Table of point defects in crystals that contain aluminium: substitution energy and distance to the site's neighbours

With PET-OMat-S in UPET, the substitution energy and distance to the site's neighbours were calculated for 12 point defects in crystals that contain aluminium. The results are listed in the table.

\begin{tabular}{lrrrr}
\hline
crystal & crystal structure & defect & substitution energy (eV) & mean distance to neighbours (Å) \\
\hline
Al5GaAs6 & P3m1 & Cd-doped, cell of 48 atoms & 0.912 & 2.60 \\
Al2Ga3InN6 & P-4m2 & Cd-doped, cell of 48 atoms & 1.528 & 2.22 \\
AlInCu2O4 & P-3m1 & Zn-doped, cell of 32 atoms & 3.632 & 2.17 \\
MnAlFeAu & F-43m & Cu-doped, cell of 32 atoms & 0.238 & 2.53 \\
AlIn2Sb2As & P3m1 & Cd-doped, cell of 24 atoms & 0.459 & 2.76 \\
AlGaIn2O6 & R3 & Zn-doped, cell of 40 atoms & 4.675 & 2.16 \\
Al4GaN5 & R3m & Sn-doped, cell of 40 atoms & 2.104 & 2.05 \\
AlN & zinc blende & Cd-doped, cell of 54 atoms & 5.454 & 2.18 \\
LiAl & I4\_1/amd & Au-doped, −0.75\% biaxial strain in the (001) plane, cell of 32 atoms & -0.320 & 2.73 \\
Al8SbAs7 & C2 & Sn-doped, cell of 32 atoms & 1.071 & 2.69 \\
AlPt3 & I4/mcm & Sn-doped, cell of 32 atoms & 1.355 & 2.84 \\
Ti4AlSbC2 & P-6m2 & Ga-doped, cell of 32 atoms & -0.210 & 3.03 \\
\hline
\end{tabular}

Of all entries, the substitution energy of Cd-doped AlN is highest (5.454 eV). That of Au-doped LiAl is lowest (-0.320 eV). On the whole, the substitution energy is lower in crystals whose distance to the site's neighbours is larger. The trend is not without exceptions. One exception is Sn-doped AlPt3 compared with Cu-doped MnAlFeAu: Sn-doped AlPt3 has the larger distance to the site's neighbours of the two (2.84 Å against 2.53 Å), yet its substitution energy is higher (1.355 eV against 0.238 eV). If only the 3 crystals that contain antimony are taken, the mean substitution energy is 0.440 eV. For the others, the mean is 2.175 eV. Only neutral defects are treated here. Their energies assume that atoms are exchanged with the pure elements.